For 9 crystals that contain boron I calculated the minimum direct gaps with G0W0@PBE, running the calculations in VASP. The results are in the table that follows. The geometries were fixed in advance by a relaxation with LDA, and these calculations used them as they were. The mean atomic mass is given by the formula and does not depend on the calculations.

```
crystal	structure	minimum direct gap (eV)	mean atomic mass (u)
BN	zinc blende	11.17	12.4
BN	wurtzite	10.33	12.4
Al3BN4	P3m1	6.20	18.5
BP	zinc blende	4.36	20.9
BSb	zinc blende	3.49	66.3
GaB2PN2	P3m1	2.43	25.1
AlB3P4	P-43m	1.61	22.9
In3BN4	P3m1	0.70	51.4
In3BN4	Cm	0.55	51.4
```

I find the largest minimum direct gap for BN (zinc blende), 11.17 eV, and the smallest for In3BN4 (Cm), 0.55 eV. Crystals with a larger minimum direct gap mostly have a lower mean atomic mass. The tendency does not hold for BSb and AlB3P4. The minimum direct gap of BSb is 3.49 eV and that of AlB3P4 is 1.61 eV, but the mean atomic mass of BSb, 66.3 u, is higher than the 22.9 u of AlB3P4.